Using UPET, the elastic constant C33, minimum optical phonon frequency and longitudinal speed of sound were calculated at the PET-OMAD-S level for 8 crystals of space group P3m1, and the values are summarised in the following table. The mean atomic mass is not a calculated quantity but follows directly from the chemical formula.

| crystal | mean atomic mass (u) | C33 (GPa) | min. optical phonon at Γ (cm⁻¹) | longitudinal speed of sound (km/s) |
|---|---|---|---|---|
| Cu2TeS | 71.7 | 112 | 30 | 3.874 |
| Ge11Sn | 76.5 | 123 | 32 | 4.409 |
| Ca2Mg4Bi3Sb | 92.6 | 61 | 41 | 3.635 |
| Si7Sn | 39.4 | 169 | 47 | 6.618 |
| Zn2TeS | 72.6 | 119 | 48 | 4.272 |
| GaInAsP3 | 58.7 | 88 | 58 | 4.585 |
| TaWMoAs3 | 114.3 | 376 | 105 | 5.239 |
| Ti2NbCN2 | 38.1 | 443 | 154 | 8.656 |

A higher elastic constant C33 is, on the whole, accompanied by a higher longitudinal speed of sound. The comparison of Zn2TeS with GaInAsP3 runs counter to this trend. Although Zn2TeS has the higher elastic constant C33 of the two (119 GPa against 88 GPa), its longitudinal speed of sound is lower (4.272 km/s against 4.585 km/s).